**Outward shift of the neighbours, maximum gap near the Fermi level, maximum shift of a host atom and defect formation energy in a set of point defects in crystals that contain indium**

The outward shift of the neighbours, maximum gap near the Fermi level, maximum shift of a host atom and defect formation energy tabulated here were calculated for 6 point defects in crystals that contain indium. The calculations used PBE+D3(BJ) and were run in VASP.

| crystal | crystal structure | defect | mean outward shift of neighbours (Å) | max. gap near the Fermi level (eV) | max. shift of a host atom (Å) | defect formation energy (eV) |
|---|---|---|---|---|---|---|
| GaIn3Se4 | P3m1 | In vacancy (site 1 of 3), cell of 31 atoms | -0.77 | 0.2 | 1.36 | 2.544 |
| GaInTeSe | R3m | Te vacancy, +1% biaxial strain in the (0001) plane, cell of 27 atoms | -0.40 | 0.4 | 0.49 | 1.050 |
| InSe | P-6m2 | Se vacancy (site 1 of 2), cell of 31 atoms | -0.28 | 0.4 | 0.28 | 2.328 |
| GaInSe2 | P-6m2 | Se vacancy (next to 3 In), cell of 31 atoms | -0.28 | 0.3 | 0.28 | 2.001 |
| GaIn3Se3S | P3m1 | Se-on-S antisite, cell of 32 atoms | 0.03 | 0.4 | 0.03 | 0.228 |
| ZnIn2S4 | R3m | Zn vacancy, cell of 27 atoms | 0.14 | 0.3 | 0.21 | 3.924 |

Of the crystals listed, the In vacancy in GaIn3Se4 has the largest maximum shift of a host atom, at 1.36 Å, and the Se-on-S antisite in GaIn3Se3S the smallest maximum shift of a host atom, at 0.03 Å. Taken as a whole, the table suggests that a smaller maximum shift of a host atom usually accompanies a larger outward shift of the neighbours. The Zn vacancy in ZnIn2S4 and the Se-on-S antisite in GaIn3Se3S illustrate an exception: the outward shift of the neighbours of the Zn vacancy in ZnIn2S4 (0.14 Å) is larger than that of the Se-on-S antisite in GaIn3Se3S (0.03 Å), but the maximum shift of a host atom of the Zn vacancy in ZnIn2S4 (0.21 Å) is larger than that of the Se-on-S antisite in GaIn3Se3S (0.03 Å). Energies are quoted for neutral defects and refer to atoms being exchanged with the pure elements.